Table of band gaps for crystals that contain selenium

The data cover 8 crystals that contain selenium. Their band gaps were computed in GPAW 26.7.0 at the MS2 level. A prior relaxation with rev-vdW-DF2 provided the structures for these calculations. The mean atomic mass was taken from the formula, not from the calculations.

| crystal | mean atomic mass (u) | band gap (eV) |
|---|---|---|
| TaWTe2Se2 (P-6m2) | 129.66 | 0.0 |
| Te3SeC (Cm) | 94.76 | 0.0 |
| W2TeSe3 (P3m1) | 122.03 | 0.9 |
| WSe2 (R3m) | 113.93 | 1.1 |
| TaCrSe4 (Pmn2_1) | 91.47 | 0.0 |
| AlGe2SbSe5 (P3m1) | 76.54 | 0.3 |
| TaNbCr2Se8 (Pm) | 84.13 | 0.0 |
| SnSe2 (CdI2 type) | 92.22 | 0.7 |

TaCrSe4 and SnSe2 have nearly the same mean atomic mass, at 91.47 u and 92.22 u. Their values of the band gap differ clearly, at 0.0 eV and 0.7 eV. The band gap varies without a clear pattern when the crystals are compared by mean atomic mass.